### Table of mean nearest-neighbour distance, band gap, electron affinity and ionisation energy for single layers that contain sulfur

Calculations with LDA in VASP provide the mean nearest-neighbour distance, band gap, electron affinity and ionisation energy of 14 single layers that contain sulfur, which are given in the table below.

| crystal | mean nearest-neighbour distance (Å) | band gap (eV) | electron affinity (eV) | ionisation energy (eV) |
|---|---|---|---|---|
| Sn8Te3Se4S | 2.74 | 0.456 | 3.7 | 4.1 |
| PbS | 2.66 | 1.467 | 3.1 | 4.5 |
| MnSnP2S6 | 2.17 | 0.650 | 4.7 | 5.4 |
| W3Se4S2 | 2.44 | 1.712 | 3.8 | 5.5 |
| Hf3TeSeS4 | 2.56 | 0.509 | 5.3 | 5.8 |
| Sb4Se5S | 2.60 | 0.933 | 4.9 | 5.8 |
| In3TeSeS | 2.59 | 1.528 | 4.4 | 5.9 |
| TaReS4 | 2.38 | 1.412 | 4.5 | 6.0 |
| W3MoS8 | 2.39 | 1.891 | 4.1 | 6.0 |
| Zr4Se3S5 | 2.56 | 0.544 | 5.5 | 6.1 |
| ZrHfSeS3 | 2.53 | 0.550 | 5.5 | 6.1 |
| ZrHfPtS6 | 2.43 | 1.241 | 5.1 | 6.4 |
| HfS2 | 2.51 | 1.002 | 5.4 | 6.4 |
| ZrTiSn2S8 | 2.45 | 0.767 | 5.9 | 6.7 |

On the whole, the crystals with the larger electron affinity are also those with the higher ionisation energy. Compare MnSnP2S6 with W3MoS8. The electron affinity is larger for MnSnP2S6 (4.7 eV, against 4.1 eV), while the ionisation energy of MnSnP2S6 is lower (5.4 eV, against 6.0 eV). For the 4 crystals that contain zirconium, the electron affinity averages 5.5 eV, against 4.4 eV for the other crystals.